# Table of maximum atomic spin moment and density of states near the Fermi level for crystals of space group I4mm

Here you find 11 crystals of space group I4mm. For each of them, the maximum atomic spin moment and density of states near the Fermi level were calculated with LDA in SIESTA 5.4.2, and the table shows the results. The crystal structures were relaxed beforehand with PBEsol, a different method from the one used for these calculations.

| crystal | max. spin moment of an atom (μB) | DOS within 0.2 eV of the Fermi level (states/eV per atom) |
|---|---|---|
| TiNbCu3 | 0.00 | 0.67 |
| BaHfCoO4 | 1.25 | 0.38 |
| ZrTi3CrN5 | 2.32 | 0.37 |
| HfCrRuN3 | 2.53 | 0.52 |
| RuWO5 | 0.00 | 0.73 |
| ZrHfCrN3 | 2.53 | 0.35 |
| TaVSe5 | 0.00 | 0.65 |
| HfTi3CrN5 | 2.31 | 0.37 |
| HfTiCrN3 | 2.13 | 0.36 |
| Fe4Ni3 | 2.49 | 0.87 |
| Fe3CoPd3 | 2.81 | 0.82 |

If you sort the crystals by maximum atomic spin moment, the density of states near the Fermi level column shows no clear pattern.